**Calculated lattice thermal conductivity at 300 K and density for crystals that contain zinc**

Each row is one of 13 crystals that contain zinc. The lattice thermal conductivity at 300 K and density come from calculations with r2SCAN. The program was the unnamed code.

| crystal | structure | lattice thermal conductivity at 300 K (W/(m K)) | density (g/cm³) |
|---|---|---|---|
| MgZnCd2Se4 | Amm2 | 6.2 | 4.9 |
| ZnCd2Te3 | P3m1 | 4.5 | 5.6 |
| MgZn2O3 | Cmc2_1 | 27.5 | 4.8 |
| Zn2TeSe | I-42d | 11.1 | 5.5 |
| ZnHgSe2 | Pmn2_1 | 1.2 | 6.8 |
| Zn3CdS4 | P-4m2 | 12.7 | 4.3 |
| ZnCdTeSe | Pmm2 | 5.9 | 5.6 |
| Zn2Cd2Te3Se | P3m1 | 2.4 | 5.6 |
| ZnCdTe2 | P3m1 | 4.1 | 5.6 |
| VZn2N3 | Cmc2_1 | 26.1 | 5.4 |
| MgZn2S3 | Cmc2_1 | 15.1 | 3.4 |
| MgZn3S4 | P3m1 | 18.2 | 3.6 |
| Zn3CdTe4 | Pmm2 | 7.7 | 5.6 |

Crystals with a higher density tend to have a lower lattice thermal conductivity at 300 K. The rule is not strict. MgZn2O3 is an exception. Its density is higher than that of MgZn2S3 (4.8 g/cm³ against 3.4 g/cm³). Yet its lattice thermal conductivity at 300 K is higher: 27.5 W/(m K) against 15.1 W/(m K).

For the 3 crystals that contain sulfur, the density averages 3.8 g/cm³. For all the others it averages 5.5 g/cm³. Zn2TeSe and VZn2N3 have almost the same density: 5.5 g/cm³ and 5.4 g/cm³. Their lattice thermal conductivity at 300 K differs clearly, 11.1 W/(m K) against 26.1 W/(m K). ZnHgSe2 has the highest density in the table, at 6.8 g/cm³. MgZn2S3 has the lowest density, at 3.4 g/cm³.